### Crystals that contain gallium: longitudinal speed of sound, elastic constant C13 and elastic constant C33

For 9 crystals that contain gallium, the longitudinal speed of sound, elastic constant C13 and elastic constant C33 were calculated with r2SCAN+D3(BJ) in VASP 6.6.1, and the results are collected below.

```
crystal     structure  longitudinal speed of sound (km/s)  C13 (GPa)  C33 (GPa)
AlGaIn2Sb4       P3m1                                 4.0         24        105
AlGaInSb3        P3m1                                 4.1         27        104
GaInAs2          P3m1                                 4.5         31        136
Ga2SbAs         P-4m2                                 4.6         45        112
AlGaInAs3        P3m1                                 5.0         36        147
Ga2AsP          P-4m2                                 5.6         55        111
Al3GaSb2P2      P-4m2                                 5.7         54        107
AlGaIn2P4        P3m1                                 5.8         41        171
GaN          wurtzite                                 7.6        102        382
```

The elastic constant C13 and the longitudinal speed of sound largely go together: a higher elastic constant C13 usually comes with a higher longitudinal speed of sound. One exception is Ga2AsP, which has a higher elastic constant C13 than AlGaIn2P4 (55 GPa against 41 GPa) but a lower longitudinal speed of sound (5.6 km/s against 5.8 km/s). The mean longitudinal speed of sound is 4.7 km/s for the 5 crystals that contain indium and 5.9 km/s for those that do not.